# Table of degree of spin polarisation near the Fermi level, formation energy and density of states near the Fermi level for crystals of space group P2_1

The table below lists degree of spin polarisation near the Fermi level, formation energy and density of states near the Fermi level for 17 crystals of space group P2_1, all calculated with PBEsol in VASP 6.6.1.

| crystal | degree of spin polarisation (%) | formation energy (eV/atom) | DOS within 0.2 eV of the Fermi level (states/eV per atom) |
|---|---|---|---|
| Ga2FeCo | 31.41 | −0.182 | 0.9 |
| Al2CoPt | 17.39 | −0.729 | 0.7 |
| InFe2P | 58.38 | −0.094 | 0.7 |
| CrFeSiGe | 12.84 | −0.285 | 0.9 |
| CrMoSi2 | 4.78 | −0.362 | 0.9 |
| MnFeGe2 | 61.35 | −0.193 | 0.7 |
| GaFe2P | 64.65 | −0.398 | 0.8 |
| VMnSi2 | 2.21 | −0.517 | 0.8 |
| Mn2SiGe | 40.91 | −0.359 | 0.7 |
| FeCoSn2 | 48.64 | 0.062 | 0.7 |
| MnPtSiGe | 14.07 | −0.345 | 0.4 |
| MnGaFeAs | 55.73 | −0.183 | 0.7 |
| Cr2AlAs | 16.22 | −0.076 | 0.9 |
| GaFe2N | 55.20 | −0.034 | 0.6 |
| Fe2SiGe | 33.99 | −0.393 | 1.0 |
| TiMnSi2 | 5.05 | −0.530 | 0.6 |
| NbMnSn2 | 3.48 | 0.012 | 0.7 |

GaFe2P shows the highest degree of spin polarisation near the Fermi level in the table (64.65 %), while VMnSi2 shows the lowest (2.21 %). Sorting the table by formation energy does not bring the degrees of spin polarisation near the Fermi level into any clear order. Close in formation energy at −0.362 eV/atom and −0.359 eV/atom, CrMoSi2 and Mn2SiGe stand well apart in degree of spin polarisation near the Fermi level, at 4.78 % and 40.91 %.